## Elastic constant C33 and entropy at 298 K for a set of crystals that contain molybdenum

For 15 crystals that contain molybdenum, the elastic constant C33 and entropy at 298 K given here were calculated with PET-OMAD-S, using UPET.

| crystal | structure | C33 (GPa) | entropy at 298 K (J/(K·mol of atoms)) |
|---|---|---|---|
| MoPbO4 | I4_1/a | 89 | 27 |
| SrMoO4 | I4_1/a | 100 | 23 |
| Al5Mo | P6_322 | 275 | 23 |
| MoSb | WC type | 277 | 32 |
| MoP | I4_1md | 287 | 22 |
| Ti2RuMo | P4/mmm | 300 | 28 |
| Ni4Mo | I4/m | 309 | 28 |
| NbMo2 | I4/mmm | 363 | 29 |
| MoSiGe | I4mm | 412 | 25 |
| MoP | WC type | 427 | 21 |
| MoSi2 | I4/mmm | 473 | 20 |
| ZrMoC2 | P-6m2 | 525 | 16 |
| TaMoN | P4/nmm | 549 | 22 |
| TaMoC2 | P-3m1 | 691 | 18 |
| MoC | WC type | 761 | 14 |

With 32 J/(K·mol of atoms), MoSb shows the highest entropy at 298 K of the set, while MoC, with 14 J/(K·mol of atoms), shows the lowest. For most pairs of crystals in the table, the one with the higher elastic constant C33 has the lower entropy at 298 K. An exception is NbMo2 compared with SrMoO4: its elastic constant C33 is higher, 363 GPa against 100 GPa, yet its entropy at 298 K, 29 J/(K·mol of atoms), is higher than the 23 J/(K·mol of atoms) of SrMoO4. The same departure is seen for Ni4Mo relative to Al5Mo: with 309 GPa against 275 GPa, Ni4Mo has the higher elastic constant C33, and yet its entropy at 298 K (28 J/(K·mol of atoms)) is higher than that of Al5Mo (23 J/(K·mol of atoms)). A mean entropy at 298 K of 16 J/(K·mol of atoms) is found for the 3 entries that contain carbon, compared with 25 J/(K·mol of atoms) for the rest of the table.